**Calculated ionisation energy and electron affinity of films that contain phosphorus**

We calculated the ionisation energy and electron affinity of 9 films that contain phosphorus with HSE06@PBE in GPAW and give the results in the table. Before these calculations, the structures had been relaxed with PBE.

| crystal | crystal structure | film | ionisation energy (eV) | electron affinity (eV) |
|---|---|---|---|---|
| Cd2P3Cl(001) | C2/c | 11.3 Å | 5.4 | 5.02 |
| Al4GaAsP4(010) | Cm | 5.9 Å | 6.0 | 4.83 |
| Al2GaInP4(010) | Cm | 6.0 Å | 6.0 | 4.69 |
| Al5P4N(100) | Imm2 | 5.6 Å | 5.9 | 4.68 |
| Al4GaP5(100) | I-4 | 17.4 Å | 6.0 | 4.45 |
| ZnP2(001) | P2_1/c | 3.7 Å | 5.7 | 4.30 |
| Ga3SbP2(110) | – | 12 Å, Sb at the surface | 4.4 | 3.63 |
| Li4CdP2(11-20) | R-3m | 4.4 Å | 4.3 | 2.29 |
| K3GaP2(110) | C2/c | 21.8 Å | 4.0 | 2.22 |

The electron affinity is largest for Cd2P3Cl(001) (5.02 eV) and smallest for K3GaP2(110) (2.22 eV). The electron affinity and the ionisation energy tend to go together. A larger electron affinity usually comes with a higher ionisation energy.

This does not hold for Cd2P3Cl(001) against Al4GaP5(100). With 5.02 eV its electron affinity is larger than the 4.45 eV of Al4GaP5(100), but its ionisation energy is lower: 5.4 eV compared with 6.0 eV. Split by whether they contain aluminium, the crystals give mean electron affinities of 4.66 eV (the 4 that do) and 3.49 eV (the rest).